### Calculated minimum optical phonon frequency, formation energy and shear modulus for crystals of space group I4mm

What follows is a table of minimum optical phonon frequency, formation energy and shear modulus for 6 crystals of space group I4mm, all of it calculated with PBEsol in GPAW.

\begin{tabular}{lrrr}
\hline
crystal & min. optical phonon at Γ (cm⁻¹) & formation energy (eV/atom) & shear modulus (GPa) \\
\hline
ZrIrSi3 & 84.3 & -0.586 & 35.36 \\
Ca4SbAsO & 88.1 & -1.705 & 37.47 \\
ZrHfZn & 135.4 & -0.178 & 47.39 \\
YVAl6 & 147.6 & -0.277 & 75.71 \\
WSiGe & 186.6 & -0.216 & 167.47 \\
TiAlCu & 187.4 & -0.300 & 68.26 \\
\hline
\end{tabular}

WSiGe has the highest shear modulus here (167.47 GPa), while ZrIrSi3 sits at the other end with 35.36 GPa. I see a general tendency for the shear modulus to be higher when the minimum optical phonon frequency is higher. It is a tendency, not a law. The rule does not hold for TiAlCu compared with YVAl6. Its minimum optical phonon frequency is higher (187.4 cm⁻¹ versus 147.6 cm⁻¹), but its shear modulus is lower (68.26 GPa versus 75.71 GPa). I find WSiGe and TiAlCu close in minimum optical phonon frequency (186.6 cm⁻¹ and 187.4 cm⁻¹) but well apart in shear modulus (167.47 GPa and 68.26 GPa).